Maximum atomic spin moment and maximum gap near the Fermi level of gallium-doped crystals that contain oxygen

Using r2SCAN as implemented in VASP, we computed the maximum atomic spin moment and maximum gap near the Fermi level of 10 gallium-doped crystals that contain oxygen, and the table shows them side by side.

```
crystal   crystal structure                      defect  max. spin moment of an atom (μB)  max. gap near the Fermi level (eV)
ZnSiO3                  R3m  Ga-doped, cell of 35 atoms                               0.0                               1.137
In2Ge2O7              Fd-3m  Ga-doped, cell of 44 atoms                               0.1                               1.937
TiZnO3                  R-3  Ga-doped, cell of 40 atoms                               0.1                               3.346
Si3GeO8                  C2  Ga-doped, cell of 24 atoms                               0.2                               5.077
Ge2SnO6                C2/c  Ga-doped, cell of 36 atoms                               0.3                               3.152
CaGe2O5                 P-1  Ga-doped, cell of 32 atoms                               0.3                               3.325
SiSn6O8               F-43m  Ga-doped, cell of 30 atoms                               0.3                               0.613
HfSiN2O                P2_1  Ga-doped, cell of 30 atoms                               0.5                               3.798
Na2NiO2                Immm  Ga-doped, cell of 35 atoms                               0.5                               0.646
NiMoO4                 P2/c  Ga-doped, cell of 24 atoms                               1.6                               1.233
```

No clear link between maximum gap near the Fermi level and maximum atomic spin moment emerges from these rows. At the top stands Ga-doped Si3GeO8, whose maximum gap near the Fermi level of 5.077 eV is the largest in the table. At the other end lies Ga-doped SiSn6O8, at 0.613 eV.